This table contains the formation energy and band gap of 14 crystals of space group P-1. All values were obtained from calculations with r2SCAN in GPAW 26.7.0.

| crystal | formation energy (eV/atom) | band gap (eV) |
|---|---|---|
| CuIr | 0.45 | 0.000 |
| CuWSe4 | -0.16 | 0.000 |
| WSnTe2Se2 | -0.18 | 0.000 |
| NbAl9W2 | -0.27 | 0.000 |
| PdPtAs4 | -0.39 | 0.632 |
| ZrTiSi4 | -0.57 | 0.000 |
| TiWMoSnS8 | -0.80 | 0.000 |
| MgGe2O5 | -2.11 | 3.417 |
| NaLiY2S4 | -2.14 | 2.359 |
| Hf2N2O | -2.36 | 2.345 |
| Zr7As4O8 | -2.53 | 0.488 |
| Zr7P4O8 | -2.59 | 0.844 |
| ZrHfGe2O8 | -2.70 | 3.216 |
| Zr7N4O8 | -3.04 | 3.073 |

A tendency can be observed for the formation energy to be lower in crystals whose band gap is larger, though not without exceptions. Compared with Zr7P4O8, MgGe2O5 has the larger band gap (3.417 eV against 0.844 eV) and nevertheless the higher formation energy (-2.11 eV/atom against -2.59 eV/atom), contrary to the tendency.